**Results for crystals with the cubic perovskite structure: volume per atom and density**

Below are 13 crystals with the cubic perovskite structure with their volume per atom and density. The values come from calculations with PBE, run in CP2K. The mean atomic mass comes from the chemical formula, not from the calculations.

| crystal | mean atomic mass (u) | volume per atom (Å³) | density (g/cm³) |
|---|---|---|---|
| AgWO3 | 68 | 12.01 | 9.39 |
| BaCuH3 | 41 | 12.20 | 5.55 |
| TaAgO3 | 67 | 12.51 | 8.94 |
| TiBiO3 | 61 | 12.58 | 8.05 |
| MoPbO3 | 70 | 13.16 | 8.86 |
| ScInO3 | 42 | 13.41 | 5.15 |
| NbSnO3 | 52 | 13.54 | 6.37 |
| ZrGeO3 | 42 | 14.20 | 4.96 |
| BaBiO3 | 79 | 17.66 | 7.41 |
| TiPbS3 | 70 | 21.81 | 5.35 |
| CsCuCl3 | 61 | 25.15 | 4.00 |
| CsHgCl3 | 88 | 31.74 | 4.60 |
| CsSnBr3 | 98 | 42.08 | 3.88 |

Of these crystals, CsSnBr3 has the largest volume per atom, at 42.08 Å³. AgWO3 has the smallest volume per atom, at 12.01 Å³. In general, the larger the volume per atom, the lower the density. Compare MoPbO3 and BaCuH3. The volume per atom is larger for MoPbO3 (13.16 Å³) than for BaCuH3 (12.20 Å³). The density is higher for MoPbO3 (8.86 g/cm³) than for BaCuH3 (5.55 g/cm³). Density is mean atomic mass over volume per atom. For MoPbO3 the volume per atom is larger than for BaCuH3. But the mean atomic mass is 70 u, against 41 u. So MoPbO3 is the denser of the two. BaBiO3 against ScInO3 is a further exception. For BaBiO3 the volume per atom is 17.66 Å³, for ScInO3 it is 13.41 Å³, so BaBiO3 has the larger volume per atom. The density of BaBiO3 is 7.41 g/cm³, which is higher than 5.15 g/cm³. BaBiO3 is denser than ScInO3, although its volume per atom is larger. The reason is the mass of its atoms. On average they weigh 79 u, against 42 u for ScInO3. Density is mean atomic mass over volume per atom. AgWO3 and BaCuH3 nearly match in volume per atom, at 12.01 Å³ and 12.20 Å³. They differ clearly in density, at 9.39 g/cm³ and 5.55 g/cm³. Of these crystals, 3 contain caesium. Their mean volume per atom is 32.99 Å³, against 14.31 Å³ for the others.

Measured volumes are usually slightly smaller than those from PBE. Measured densities are correspondingly slightly higher.